## Mean nearest-neighbour distance, formation energy and density for a set of crystals of two elements

Here we look at 9 crystals of two elements. Their mean nearest-neighbour distance, formation energy and density were calculated in GPAW 26.7.0 with PBE, and the table below shows the results.

```
crystal	structure	mean nearest-neighbour distance (Å)	formation energy (eV/atom)	density (g/cm³)
KS	P-62m	2.678	-0.95	1.88
RbC8	P6/mmm	1.631	-0.15	2.46
LiGe	I4_1/a	2.634	-0.28	3.75
Ti4O5	I4/m	2.048	-2.68	4.89
Cu2S	antifluorite	2.424	-0.05	6.03
GeAs3	Im-3m	2.724	0.10	6.11
SiPb	I-4m2	2.890	0.55	7.95
Ag3Sb	Pmm2	2.965	0.08	9.19
CrW4	R-3m	2.697	0.06	17.07
```

As a rule, though not without exceptions, the crystals whose mean nearest-neighbour distance is larger are also those whose formation energy is higher. Not every pair follows the trend. Compare KS and RbC8: the mean nearest-neighbour distance is 2.678 Å for KS and 1.631 Å for RbC8, while the formation energy is -0.95 eV/atom and -0.15 eV/atom, so here the formation energy is lower for the crystal whose mean nearest-neighbour distance is larger.